Calculated maximum atomic spin moment, Fermi velocity, lattice parameter a and degree of spin polarisation near the Fermi level of crystals of space group P3m1 that contain selenium

For 6 crystals of space group P3m1 that contain selenium, I calculated the maximum atomic spin moment, Fermi velocity, lattice parameter a and degree of spin polarisation near the Fermi level with PBE in VASP. The results are in the table below.

| crystal | max. spin moment of an atom (μB) | mean Fermi velocity (×10⁵ m/s) | a (Å) | degree of spin polarisation (%) |
|---|---|---|---|---|
| CoCuSe2 | 1.164 | 3.40 | 3.799 | 13 |
| MnNiTeSe | 3.704 | 3.90 | 3.894 | 38 |
| FeCuSe2 | 3.169 | 1.93 | 3.906 | 36 |
| MnZnTeSe | 4.171 | 3.52 | 3.965 | 5 |
| MnCuSe2 | 3.998 | 3.61 | 3.973 | 57 |
| MnCoTeSe | 3.763 | 2.86 | 3.977 | 38 |

There is a general tendency for the lattice parameter a to be larger where the maximum atomic spin moment is larger. An exception can be seen in MnZnTeSe, whose maximum atomic spin moment (4.171 μB) is larger than that of MnCoTeSe (3.763 μB), while its lattice parameter a (3.965 Å) is smaller than that of MnCoTeSe (3.977 Å).